# Calculated shear modulus and lattice parameter b of crystals of space group Immm that contain nitrogen

The following values of shear modulus and lattice parameter b for 8 crystals of space group Immm that contain nitrogen are calculated, not measured. The calculations used SevenNet-0+D3(BJ) as implemented in SevenNet.

<table>
<tr><th>crystal</th><th>shear modulus (GPa)</th><th>b (Å)</th></tr>
<tr><td>Y2InN3</td><td>75.6</td><td>4.809</td></tr>
<tr><td>Lu2InN3</td><td>84.4</td><td>4.714</td></tr>
<tr><td>Sc2InN3</td><td>100.2</td><td>4.554</td></tr>
<tr><td>YSc6N7</td><td>105.6</td><td>4.551</td></tr>
<tr><td>Sc4InN5</td><td>103.4</td><td>4.521</td></tr>
<tr><td>Ga2InN3</td><td>89.8</td><td>4.485</td></tr>
<tr><td>Sc6GaN7</td><td>119.0</td><td>4.443</td></tr>
<tr><td>Al2InN3</td><td>123.2</td><td>4.440</td></tr>
</table>

- Of the crystals listed, Y2InN3 has the largest lattice parameter b (4.809 Å) and Al2InN3 the smallest (4.440 Å).
- There is a broad tendency for the shear modulus to fall as the lattice parameter b rises, with some exceptions.
- YSc6N7 and Ga2InN3 run against this trend. The lattice parameter b of YSc6N7 is larger (4.551 Å versus 4.485 Å), while its shear modulus is higher (105.6 GPa versus 89.8 GPa).